Summary of calculated Young's modulus, maximum zone-centre phonon frequency without LO shift and bulk modulus in crystals of three elements

Below are 8 crystals of three elements with their Young's modulus, maximum zone-centre phonon frequency without LO shift and bulk modulus, each calculated with MACE-MPA-0 using MACE.

| crystal | Young's modulus (GPa) | max. phonon at Γ, no LO shift (cm⁻¹) | bulk modulus (GPa) |
|---|---|---|---|
| AlPd2Si2 (P-3m1) | 49.08 | 270.09 | 124.50 |
| Li6PbO5 (I4mm) | 110.43 | 599.13 | 84.26 |
| ZrTi7N8 (P2/m) | 376.74 | 591.28 | 247.61 |
| LaYTe3 (P3m1) | 28.16 | 146.43 | 39.78 |
| FePd3B4 (Cm) | 135.33 | 755.77 | 193.46 |
| ScMnCo (Amm2) | 137.49 | 284.72 | 134.65 |
| Ti3PdSi4 (Pm) | 123.65 | 369.25 | 122.63 |
| Ge2SnN4 (P2_1/m) | 137.52 | 769.14 | 159.28 |

The Young's modulus is highest for ZrTi7N8, with 376.74 GPa, and lowest for LaYTe3, with 28.16 GPa. If you sort the crystals by bulk modulus, the Young's modulus mostly increases along with it, though a few crystals break the pattern. Compare AlPd2Si2 and Li6PbO5. The bulk modulus is higher for AlPd2Si2 (124.50 GPa against 84.26 GPa), but the Young's modulus of AlPd2Si2 is lower (49.08 GPa against 110.43 GPa), contrary to the trend.